Calculated values of the band gaps are presented for 11 crystals of space group Amm2 that contain phosphorus. The calculations were carried out with VASP 6.6.1 at the G0W0@PBE level. The geometries used here were obtained from earlier relaxations with PBEsol. Unlike the other columns, the mean atomic mass is determined by the formula and not by calculation.

| crystal | mean atomic mass (u) | band gap (eV) |
|---|---|---|
| Al4AsP3 | 34.47 | 2.049 |
| VIn2PO8 | 36.63 | 4.739 |
| Al4As3P | 45.46 | 1.911 |
| AlGa2InP4 | 50.64 | 1.825 |
| Ga4AsP3 | 55.84 | 1.928 |
| Al2Ga2As3P | 56.14 | 1.813 |
| Al2GaInAs3P | 61.78 | 1.258 |
| AlIn3P4 | 61.92 | 1.762 |
| Ga2In2AsP3 | 67.12 | 1.253 |
| GaIn3P4 | 67.26 | 1.217 |
| In4AsP3 | 78.39 | 0.840 |

- VIn2PO8 shows the largest band gap of the set (4.739 eV). At the other end lies In4AsP3, with 0.840 eV.
- On the whole, the data show an inverse tendency, with a smaller band gap mostly found alongside a higher mean atomic mass.
- VIn2PO8 and Al4AsP3 run counter to this tendency. The mean atomic mass of VIn2PO8 (36.63 u) exceeds that of Al4AsP3 (34.47 u), whereas the band gap of VIn2PO8 (4.739 eV) is larger than that of Al4AsP3 (2.049 eV).